Films that contain tin: density of states near the Fermi level and work function

Below are the density of states near the Fermi level and work function of 8 films that contain tin. All values were calculated with WC using GPAW 26.7.0. Structures used here come from an earlier relaxation with PBEsol.

```
crystal            crystal structure                     film  DOS within 0.2 eV of the Fermi level (states/eV per atom)  work function (eV)
CuAg2Sn(100)                  Pmn2_1                    9.2 Å                                                       0.25                4.59
Al3Ga5Au5Sn2(110)                  –  11 Å, Sn at the surface                                                       0.36                4.37
Sn9As2(001)                        –   9 Å, As at the surface                                                       0.63                4.32
In8Cu3Ag3Sn4(100)                  –  10 Å, Sn at the surface                                                       0.48                4.30
PtSn2(111)                         –  11 Å, Sn at the surface                                                       0.41                4.21
Si2Sn9(001)                        –   9 Å, Si at the surface                                                       0.48                4.12
SnPb(001)                       Pmma                   13.4 Å                                                       0.71                4.08
Li2AgSn2(001)               I4_1/amd                    9.9 Å                                                       0.53                3.95
```

Work function ranges from 3.95 eV for Li2AgSn2(001) to 4.59 eV for CuAg2Sn(100). Where the density of states near the Fermi level is higher, the work function tends to be smaller. Against the tendency, Sn9As2(001) has a higher density of states near the Fermi level than Si2Sn9(001) (0.63 states/eV per atom against 0.48 states/eV per atom) and still a work function that is larger, 4.32 eV against 4.12 eV.